Calculated maximum gap near the Fermi level and maximum atomic spin moment of point defects in crystals that contain oxygen

In this exercise we examine 11 point defects in crystals that contain oxygen. The table reports their maximum gap near the Fermi level and maximum atomic spin moment, each calculated with PBEsol as implemented in VASP 6.6.1.

| crystal | crystal structure | defect | max. gap near the Fermi level (eV) | max. spin moment of an atom (μB) |
|---|---|---|---|---|
| K2Al2Sb2O7 | P-3m1 | Si-doped, cell of 26 atoms | 1.2 | 0.23 |
| SiCO4 | I4_1md | As-doped, cell of 24 atoms | 1.8 | 0.26 |
| KAlSiO4 | P31c | Ga-doped, cell of 42 atoms | 4.3 | 0.16 |
| MgZnO2 | Cm | Mg vacancy (site 1 of 2), cell of 35 atoms | 2.0 | 0.28 |
| TiPbBi2O6 | R3 | Li interstitial, cell of 31 atoms | 0.8 | 0.17 |
| MgZn3O4 | P3m1 | Ag-doped, cell of 32 atoms | 0.7 | 0.30 |
| YCd2BiBr2O4 | Pm | 25% S | 2.4 | 0.33 |
| Mg2ZnCdO4 | Pm | Mg vacancy (site 2 of 2), +0.8% biaxial strain in the (001) plane, cell of 31 atoms | 1.5 | 0.29 |
| Li2AlGaO4 | C222_1 | 25% Ti | 3.8 | 0.61 |
| LiMgVO4 | Cmcm | Pt-doped, cell of 28 atoms | 1.5 | 0.31 |
| MgMoO4 | P2/c | 12.5% P | 1.0 | 0.47 |

The largest maximum gap near the Fermi level in the table belongs to Ga-doped KAlSiO4 (4.3 eV), the smallest to Ag-doped MgZn3O4 (0.7 eV). In this table, the maximum atomic spin moment and the maximum gap near the Fermi level show no clear relation to each other. The mean maximum gap near the Fermi level is 3.1 eV among the 3 crystals that contain aluminium and 1.5 eV among the rest.